Table of density, mean nearest-neighbour distance and density of states near the Fermi level for crystals of space group Fm-3m

The table below lists the density, mean nearest-neighbour distance and density of states near the Fermi level of 9 crystals of space group Fm-3m, as calculated with PBEsol in GPAW.

| crystal | density (g/cm³) | mean nearest-neighbour distance (Å) | DOS within 0.2 eV of the Fermi level (states/eV per atom) |
|---|---|---|---|
| Fe2SnPbO6 | 7.99 | 2.064 | 0.40 |
| Sr2ScReO6 | 6.59 | 2.122 | 0.42 |
| ScPb2PTe6 | 6.82 | 2.849 | 0.43 |
| CaMg3 | 1.85 | 3.208 | 0.56 |
| HfV2PbO6 | 8.88 | 2.054 | 0.57 |
| Zr2Ga6C | 7.00 | 2.340 | 0.59 |
| Cs2IrCl6 | 4.31 | 2.600 | 0.75 |
| AlCo3 | 7.65 | 2.431 | 1.18 |
| V3Si | 5.92 | 2.545 | 1.24 |

The highest density is found for HfV2PbO6 and the lowest for CaMg3. A tendency can be seen in the table: a larger mean nearest-neighbour distance mostly comes with a lower density. An exception is ScPb2PTe6. Its mean nearest-neighbour distance of 2.849 Å exceeds the 2.545 Å of V3Si, but its density, 6.82 g/cm³, is higher than that of V3Si, 5.92 g/cm³. A mean density of 7.90 g/cm³ is found for the 3 crystals that contain lead, compared with 5.55 g/cm³ for the rest.